Table of volume per atom, minimum direct gap and density for crystals that contain germanium

This table holds calculated volume per atom, minimum direct gap and density for 12 crystals that contain germanium. The calculations used PBEsol and were run in GPAW 26.7.0.

| crystal | structure | volume per atom (Å³) | minimum direct gap (eV) | density (g/cm³) |
|---|---|---|---|---|
| MgAg2GeSe4 | I-4 | 25.2 | 0.403 | 5.169 |
| Si5GeN8 | Cc | 10.9 | 4.160 | 3.535 |
| TiGeO3 | Amm2 | 12.0 | 2.304 | 4.662 |
| Ge4PbTe3Se2 | Cm | 25.6 | 0.251 | 6.740 |
| YNbGe2O8 | I-4 | 10.5 | 2.955 | 5.971 |
| MgTiAu2Ge2 | R3m | 18.9 | 0.488 | 8.970 |
| SiGe3 | P3m1 | 22.2 | 0.221 | 4.609 |
| BeGeP2 | I-42d | 17.4 | 1.109 | 3.428 |
| SiGe | C2/c | 21.4 | 0.577 | 3.900 |
| Sr2CaGa3Ge3H3 | R3 | 18.3 | 0.564 | 4.892 |
| Si13Ge | Cm | 20.3 | 0.653 | 2.557 |
| Cs2GePbBr6 | P4/mmm | 36.8 | 0.568 | 4.626 |

The volume per atom and the minimum direct gap tend to move in opposite directions in this set. Against this trend, Cs2GePbBr6 has a minimum direct gap of 0.568 eV, which is larger than the 0.221 eV of SiGe3, although its volume per atom of 36.8 Å³ is larger than the 22.2 Å³ of SiGe3.

Comparing SiGe with MgTiAu2Ge2 gives another exception, since for SiGe a larger volume per atom (21.4 Å³ against 18.9 Å³) comes together with a minimum direct gap that is larger (0.577 eV against 0.488 eV). Of the crystals in the table, Cs2GePbBr6 has the largest volume per atom, at 36.8 Å³, and YNbGe2O8 has the smallest volume per atom, at 10.5 Å³. These results say nothing about whether every crystal here can be made. Some are known only from calculations.